Here we turn to 9 films that contain gold, whose minimum direct gap, electron affinity and ionisation energy were calculated with PBE. All calculations were made in Quantum ESPRESSO 7.5, and the table below sets out the results.

```
crystal              crystal structure                     film  minimum direct gap (eV)  electron affinity (eV)  ionisation energy (eV)
KNa2AuO2(001)                     Pnnm                    7.9 Å                     1.16                   1.838                    3.00
Au4N3F3(100)                        C2                    9.0 Å                     0.38                   5.774                    6.06
Cu3AuSO(11-20)                     R3m                    6.6 Å                     1.02                   4.193                    5.18
K6Au6Ge3Te4Se8(010)                  –  10 Å, Te at the surface                     1.34                   3.724                    5.03
Au2O3(010)                        Fdd2                   13.0 Å                     0.27                   6.314                    6.54
RbAu(110)                    CsCl type                   17.8 Å                     0.73                   2.769                    3.50
CuAuI2(11-20)                     P3m1                    8.9 Å                     1.88                   3.378                    5.25
Na2Au2TeSe(010)                   Amm2                    4.7 Å                     0.67                   3.111                    3.78
CsAu(110)                    CsCl type                   12.4 Å                     1.49                   2.311                    3.76
```

On the whole, the electron affinity is larger where the ionisation energy is higher. This is a tendency, not a strict law. One departure from the rule is found in CuAuI2(11-20), whose ionisation energy of 5.25 eV is higher than the 5.18 eV of Cu3AuSO(11-20), while its electron affinity of 3.378 eV is smaller than the 4.193 eV of Cu3AuSO(11-20). Of all the crystals in the table, Au2O3(010) has the largest electron affinity, 6.314 eV, and KNa2AuO2(001) the smallest, 1.838 eV.